## Crystals of two elements: volume per atom and shear modulus

The table below lists the volume per atom and shear modulus of 7 crystals of two elements, all calculated with PET-OMAD-S in UPET.

| crystal | structure | volume per atom (Å³) | shear modulus (GPa) |
|---|---|---|---|
| Cd3Au | Cu3Au type | 19.057 | 6.34 |
| PtSn2 | fluorite | 22.352 | 14.30 |
| SiAs2 | Pa-3 | 18.265 | 52.90 |
| AlPt3 | I4/mcm | 14.512 | 86.75 |
| ReMo | CsCl type | 14.993 | 89.14 |
| Al2Ru | Fddd | 13.688 | 96.13 |
| NbW3 | P2/m | 16.098 | 97.63 |

The shear modulus tends to run against the volume per atom. Crystals whose volume per atom is larger mostly show a lower shear modulus, though not in every case. The tendency does not hold for NbW3 and AlPt3. Here the crystal with the larger volume per atom, NbW3 (16.098 Å³ against 14.512 Å³), has the higher shear modulus: 97.63 GPa against 86.75 GPa. The highest shear modulus in the table belongs to NbW3 (97.63 GPa), the lowest to Cd3Au (6.34 GPa).